### Calculated mean nearest-neighbour distance and maximum atomic spin moment of films that contain oxygen

Using GPAW 26.7.0 with PBE, we computed the mean nearest-neighbour distance and maximum atomic spin moment of 11 films that contain oxygen, and the table reports the results.

| crystal | crystal structure | film | mean nearest-neighbour distance (Å) | max. spin moment of an atom (μB) |
|---|---|---|---|---|
| SrCaMnO4(001) | – | 12 Å, Ca at the surface | 2.083 | 2.62 |
| VO2(100) | – | 9 Å, O at the surface | 1.846 | 1.35 |
| MoGeO4(010) | Cmmm | 10.1 Å | 1.905 | 1.23 |
| BaSrMnO4(001) | – | 12 Å, Ba at the surface | 2.130 | 2.62 |
| NiWO4(001) | P2/c | 9.9 Å | 1.849 | 1.58 |
| TaVO4(010) | Cmmm | 13.5 Å | 1.973 | 1.73 |
| VWO4(010) | Cmmm | 3.4 Å | 1.944 | 2.01 |
| TiTaO4(100) | I-4m2 | 3.9 Å | 1.906 | 0.30 |
| Zn3NiO4(10-10) | – | 11 Å, Ni at the surface | 1.939 | 1.49 |
| SrMnPbO4(001) | – | 12 Å, Pb at the surface | 2.106 | 2.65 |
| VGeO4(010) | Cmmm | 9.7 Å | 1.868 | 1.23 |

A larger mean nearest-neighbour distance is mostly accompanied by a larger maximum atomic spin moment in this set, though not in every case. An example that departs from the trend is TiTaO4(100). Its mean nearest-neighbour distance of 1.906 Å lies above the 1.846 Å of VO2(100), yet its maximum atomic spin moment is smaller: 0.30 μB against 1.35 μB. Taking only the 3 crystals that contain strontium, the mean maximum atomic spin moment comes to 2.63 μB. Over all other entries it is 1.36 μB. The maximum atomic spin moment ranges from 0.30 μB for TiTaO4(100) to 2.65 μB for SrMnPbO4(001).